My calculations with PET-OMat-S in UPET gave the Poisson's ratio and longitudinal speed of sound of the 8 crystals that contain silicon shown in the table.

| crystal | structure | Poisson's ratio | longitudinal speed of sound (km/s) |
|---|---|---|---|
| TiNbVSi6 | P2 | 0.21 | 8.14 |
| NbV2WSi8 | Pmmm | 0.21 | 7.50 |
| Mn4GaCo2Si | P-4m2 | 0.26 | 6.42 |
| Ni4PdSi10 | Immm | 0.40 | 6.15 |
| Si3GeSnC | Cm | 0.30 | 5.67 |
| TiTaSi | P3_212 | 0.28 | 5.60 |
| Ni4SiGe3 | P2_1/m | 0.33 | 5.32 |
| SiGe2Sn3C2 | Cmm2 | 0.39 | 4.09 |

I found the highest longitudinal speed of sound for TiNbVSi6, at 8.14 km/s, while the lowest belongs to SiGe2Sn3C2, at 4.09 km/s. When I compared the longitudinal speed of sound with the Poisson's ratio, a higher longitudinal speed of sound was most of the time linked to a lower Poisson's ratio. An example that breaks the pattern is Ni4PdSi10 compared with TiTaSi. Its longitudinal speed of sound (6.15 km/s) is higher than that of TiTaSi (5.60 km/s), and still its Poisson's ratio (0.40) is higher than the 0.28 of TiTaSi.